# Computed volume per atom, effective hole mass, formation energy and minimum direct gap for crystals of space group Cm

Calculations with PBEsol, carried out in VASP, provide the volume per atom, effective hole mass, formation energy and minimum direct gap of the 8 crystals of space group Cm listed in the table below.

| crystal | volume per atom (Å³) | hole mass (mₑ) | formation energy (eV/atom) | minimum direct gap (eV) |
|---|---|---|---|---|
| Al4Sb3As | 27.6 | 0.186 | −0.1715 | 0.759 |
| Mg2CdHgTe4 | 33.9 | 0.239 | −0.5334 | 0.952 |
| Sc2Al3Ga2N7 | 9.5 | 0.523 | −1.1665 | 2.428 |
| Sc2GaInS6 | 21.1 | 0.664 | −1.2240 | 1.681 |
| Si7GeC8 | 10.5 | 0.718 | −0.1901 | 2.164 |
| K4AgAuSbAs | 30.9 | 1.384 | −0.4256 | 1.135 |
| Y2GaIn3N6 | 15.5 | 1.476 | −0.5867 | 1.055 |
| Y3ScSi6N8O6 | 11.5 | 1.496 | −2.1874 | 2.964 |

The volume per atom and the minimum direct gap tend to move in opposite directions: crystals with a larger volume per atom mostly show a smaller minimum direct gap. Compared with Al4Sb3As, Mg2CdHgTe4 has the larger volume per atom (33.9 Å³ against 27.6 Å³) and nevertheless the larger minimum direct gap (0.952 eV against 0.759 eV), contrary to the tendency. Averaged over the 3 crystals that contain nitrogen, the volume per atom is 12.2 Å³. For the others, the mean is 24.8 Å³. Of the crystals in the table, Mg2CdHgTe4 has the largest volume per atom (33.9 Å³) and Sc2Al3Ga2N7 the smallest (9.5 Å³).